### Results for point defects in crystals that contain iridium: defect formation energy and outward shift of the neighbours

The defect formation energy and outward shift of the neighbours of 15 point defects in crystals that contain iridium were computed at the PET-OMAD-S level with UPET 0.3.1. The table below gives the results.

```
crystal,crystal structure,defect,defect formation energy (eV),mean outward shift of neighbours (Å)
HfIr3,Cu3Au type,"Hf vacancy, cell of 31 atoms",6.06,-0.07
Sr3Ir2O7,Ccce,"Sr vacancy (8-fold site), cell of 47 atoms",5.74,0.11
LaIrSi3,I4mm,"Ir vacancy, cell of 44 atoms",3.52,-0.13
IrO2,P4_2/mnm,"Ir vacancy, cell of 23 atoms",3.06,0.10
Ir3Te4Se4,P-1,"Ir-on-Te antisite (site 2 of 2), cell of 33 atoms",2.35,-0.11
YIr2,cubic Laves,"Ir vacancy, cell of 23 atoms",2.32,0.02
Ir,fcc,"Ir vacancy, cell of 26 atoms",2.20,-0.02
IrSn,NiAs type,"Sn-on-Ir antisite, cell of 36 atoms",1.75,0.10
BaIr2B2,I4/mmm,"B vacancy, cell of 24 atoms",1.56,0.00
Nb3Ir,Pm-3n,"Ir-on-Nb antisite, cell of 32 atoms",1.51,-0.01
Al5Cu2AgIr2,Cm,"Cu vacancy (10-fold site), cell of 29 atoms",1.19,-0.02
Cu7Ir,P4/mmm,"Ir vacancy, cell of 31 atoms",1.17,-0.05
Zr2Ir,I4/mcm,"Ir vacancy, cell of 23 atoms",1.03,-0.02
AlIr,P3m1,"Ir vacancy (site 2 of 4), −3% biaxial strain in the (0001) plane, cell of 31 atoms",0.72,-0.03
Al2CuIr,Pmmm,"Cu vacancy, −3% biaxial strain in the (100) plane, cell of 31 atoms",0.39,-0.03
```

The Hf vacancy in HfIr3 had the highest defect formation energy, at 6.06 eV, and the Cu vacancy in Al2CuIr the lowest, at 0.39 eV. The outward shift of the neighbours and the defect formation energy showed no evident connection across these crystals. Averaged over the 3 crystals that contain aluminium, the defect formation energy was 0.77 eV, against 2.69 eV for the rest. The defect energies assumed neutral defects and exchange of atoms with the pure elements.